## Calculated minimum direct gaps for crystals that contain yttrium

We calculated minimum direct gaps for 10 crystals that contain yttrium. The runs used AM05 in SIESTA. Results are in the table. The input structures had already been relaxed using r2SCAN. The mean atomic mass is not a calculated result. It follows from the formula.

| crystal | mean atomic mass (u) | minimum direct gap (eV) |
|---|---|---|
| Y2Si2O7 (C2/m) | 31 | 5.0 |
| YAlO3 (Imma) | 33 | 4.3 |
| LaYAl2O6 (I-42m) | 38 | 3.6 |
| Ba2YNbO6 (Fm-3m) | 55 | 2.9 |
| Y2Zr2O7 (Fd-3m) | 43 | 2.9 |
| LuYAl2O6 (P2_1/c) | 41 | 2.8 |
| YScInN3 (Imm2) | 48 | 1.5 |
| YScAlN3 (Imm2) | 34 | 1.0 |
| YScBN3 (Imm2) | 31 | 0.9 |
| YSc4GaN6 (Cm) | 35 | 0.4 |

- Y2Si2O7 has the largest minimum direct gap in the table, at 5.0 eV. YSc4GaN6 has the smallest, at 0.4 eV.
- The mean atomic mass does not follow the minimum direct gap in any clear way in this set.
- Grouped by whether they contain oxygen: mean minimum direct gap is 3.6 eV for the 6 that do and 0.9 eV for those that do not.